# Table of formation energies for a set of crystals of space group P-4m2

The table below lists the formation energies of 18 crystals of space group P-4m2, as calculated with PBEsol in Quantum ESPRESSO 7.5. The mean atomic mass is included for reference. It is obtained from the formula and does not depend on the calculations.

```
crystal         mean atomic mass (u)  formation energy (eV/atom)
Zr2Hf2Si3GeO16                 39.68                      −3.101
Zr2HfGeO8                      46.80                      −2.959
Cs2Ge2Br3Cl3                   75.71                      −1.336
Rb2Ge2Br3Cl3                   66.23                      −1.285
K2Ge2Br3Cl3                    56.95                      −1.245
ZrHf2NbS8                      66.47                      −1.207
YTaS4                          66.35                      −1.184
In2CuAgS4                      66.16                      −0.473
RbYCdN2                        62.96                      −0.411
AlInP2                         50.94                      −0.384
Mg2CdP2                        44.59                      −0.380
NiAuO2                         71.92                      −0.346
Zn2Co2Ru2SiGe                  68.94                      −0.267
Hg4TeS3                       128.27                      −0.144
ZnSnAs2                        83.48                      −0.143
HgSnSe2                       119.31                      −0.116
GeSn2C                         80.52                       0.631
GeSn2Pb4C                     143.86                       0.680
```

Among all entries, the formation energy is highest for GeSn2Pb4C, with 0.680 eV/atom, and lowest for Zr2Hf2Si3GeO16, with −3.101 eV/atom. A higher mean atomic mass is, for the most part, accompanied by a higher formation energy. This does not hold for Cs2Ge2Br3Cl3 and Mg2CdP2. The mean atomic mass is 75.71 u for Cs2Ge2Br3Cl3 and 44.59 u for Mg2CdP2, while the formation energy is −1.336 eV/atom and −0.380 eV/atom, so the formation energy of Cs2Ge2Br3Cl3 is lower. A similar departure is observed when Rb2Ge2Br3Cl3 is compared with AlInP2. The mean atomic mass is higher for Rb2Ge2Br3Cl3 (66.23 u) than for AlInP2 (50.94 u), whereas the formation energy of Rb2Ge2Br3Cl3 (−1.285 eV/atom) is lower than that of AlInP2 (−0.384 eV/atom). Taking separately the 3 crystals that contain zirconium, one obtains a mean formation energy of −2.422 eV/atom. The other crystals give a mean of −0.427 eV/atom.